In the table that follows, each of 10 point defects in crystals that contain silicon is listed with its maximum gap near the Fermi level, distance to the site's neighbours and change in volume per atom, as calculated in CP2K with PBE.

| crystal | crystal structure | defect | max. gap near the Fermi level (eV) | mean distance to neighbours (Å) | change in volume (%) |
|---|---|---|---|---|---|
| Si5SnC6 | P3m1 | 5.56% N | 0.504 | 1.95 | -0.5 |
| TiSi5C6 | P3m1 | 20% P | 0.509 | 1.87 | -0.6 |
| Si3N4 | I-43d | 12.5% O | 3.211 | 1.83 | 1.9 |
| SiGe5 | I-4m2 | B-doped, cell of 30 atoms | 0.280 | 2.16 | -2.8 |
| SiGe5N8 | Pm | 10% Ce | 1.366 | 2.14 | 4.8 |
| SiGe | wurtzite | C-doped, cell of 48 atoms | 0.341 | 2.02 | -2.9 |
| LuNbSi2O8 | I-4m2 | Ge-doped, cell of 48 atoms | 2.623 | 1.77 | 1.0 |
| SiO2 | P3_221 | 5.56% F | 3.246 | 2.09 | 6.0 |
| Si3GeO8 | P2/m | B-doped, cell of 48 atoms | 3.168 | 1.95 | 0.9 |
| SiGeN2O | P2_1 | 12.5% S | 1.423 | 2.32 | 4.7 |

The change in volume per atom ranges from -2.9 % for C-doped SiGe up to 6.0 % for SiO2 with 5.56% F. There is a general tendency for the change in volume per atom to be larger in crystals whose maximum gap near the Fermi level is larger, even if not every pair follows it. A case that runs against it is B-doped Si3GeO8, whose maximum gap near the Fermi level of 3.168 eV exceeds the 1.366 eV of SiGe5N8 with 10% Ce, while its change in volume per atom of 0.9 % is smaller than the value for SiGe5N8 with 10% Ce, 4.8 %. A similar maximum gap near the Fermi level does not guarantee a similar change in volume per atom. For Si3N4 with 12.5% O and SiO2 with 5.56% F the maximum gap near the Fermi level is 3.211 eV and 3.246 eV, but the change in volume per atom is 1.9 % and 6.0 %. For the 3 crystals that contain nitrogen, the change in volume per atom averages 3.8 %, whereas the remaining crystals have a mean of 0.2 %.